Crystals that contain germanium: formation energy, volume per atom and minimum direct gap

We ran r2SCAN calculations in VASP on 13 crystals that contain germanium, and the table shows the resulting formation energy, volume per atom and minimum direct gap.

| crystal | formation energy (eV/atom) | volume per atom (Å³) | minimum direct gap (eV) |
|---|---|---|---|
| MgGeO3 (Cm) | -2.16 | 10.731 | 0.885 |
| ScAuGe (half-Heusler) | -0.79 | 20.234 | 0.961 |
| Cs3CuGe4 (Pmmn) | -0.26 | 35.582 | 1.235 |
| Si2Ge (Imm2) | 0.01 | 20.894 | 1.280 |
| SiGe2 (C2/m) | 0.01 | 21.812 | 1.324 |
| ZrHfGe2O6 (P4/mmm) | -2.26 | 13.655 | 1.749 |
| GeSe2 (P4_12_12) | -0.25 | 27.901 | 1.831 |
| GeSnO4 (P2_1/c) | -1.85 | 10.678 | 1.849 |
| InGe3H3O6 (R3m) | -1.05 | 14.267 | 2.706 |
| Hf2GeO6 (P-3m1) | -2.90 | 10.112 | 2.823 |
| Ti2GeSnO8 (P3) | -2.39 | 22.747 | 4.296 |
| HfSi2GeO8 (P3) | -2.82 | 18.606 | 5.260 |
| Rb2GeF6 (Fm-3m) | -3.01 | 17.018 | 7.228 |

As a rule of thumb for this table, a larger minimum direct gap goes along with a lower formation energy, though not in every case. GeSe2 and MgGeO3 break the pattern: GeSe2 has the larger minimum direct gap of the two (1.831 eV versus 0.885 eV), and still its formation energy (-0.25 eV/atom) is higher than that of MgGeO3 (-2.16 eV/atom). A similar minimum direct gap does not guarantee a similar formation energy, as GeSe2 and GeSnO4 show. Their minimum direct gap values are 1.831 eV and 1.849 eV, but their formation energy values are -0.25 eV/atom and -1.85 eV/atom. Of all the crystals in the table, Rb2GeF6 has the largest minimum direct gap at 7.228 eV, while MgGeO3 has the smallest at 0.885 eV.

The calculations cannot confirm that all of these crystals can be produced, and some of them have so far existed only on paper.